The table lists effective electron mass and band gap for 6 crystals of space group R-3m that contain oxygen, calculated with PBE in SIESTA. The geometries of the crystals come from an earlier relaxation with PBEsol. The mean atomic mass is not a result of the calculations, but follows directly from the chemical formula.

| crystal | electron mass (mₑ) | mean atomic mass (u) | band gap (eV) |
|---|---|---|---|
| Zn2Al3GaO8 | 0.3 | 29 | 3.746 |
| ZrHfO4 | 0.8 | 56 | 3.436 |
| ZrGeO4 | 0.5 | 38 | 1.683 |
| ZrTiO4 | 0.9 | 34 | 1.577 |
| HfTi3O8 | 0.9 | 38 | 1.411 |
| HfSn3O8 | 0.2 | 55 | 1.090 |

Sorting the crystals by effective electron mass does not bring any clear order into their mean atomic masses. Averaged over the 3 crystals that contain zirconium, the effective electron mass is 0.7 mₑ, while the remaining crystals average 0.5 mₑ.

As is common for PBE, the calculated band gaps are usually below the measured values.